The table lists mean nearest-neighbour distance and band gap for 7 films that contain selenium, calculated with LDA in SIESTA 5.4.2.

```
crystal          crystal structure                     film  mean nearest-neighbour distance (Å)  band gap (eV)
Cr3Te2Se(10-10)                  –  10 Å, Se at the surface                               2.6985          0.000
SrSe(110)                rock salt                    6.6 Å                               3.0275          1.031
CaPbTeSe(11-20)                  –   9 Å, Se at the surface                               2.9238          1.480
MgZnSe2(10-10)              P6_3mc                   10.8 Å                               2.4331          1.794
GeSnTeSe(11-20)                R3m                    8.3 Å                               2.7002          0.651
Cu2GeSe3(010)                 Imm2                   17.8 Å                               2.3544          0.000
ZnSe(10-10)                      –  10 Å, Se at the surface                               2.4119          1.807
```

The mean nearest-neighbour distance ranges from 2.3544 Å for Cu2GeSe3(010) to 3.0275 Å for SrSe(110). The mean nearest-neighbour distance and the band gap show no clear relation in this table.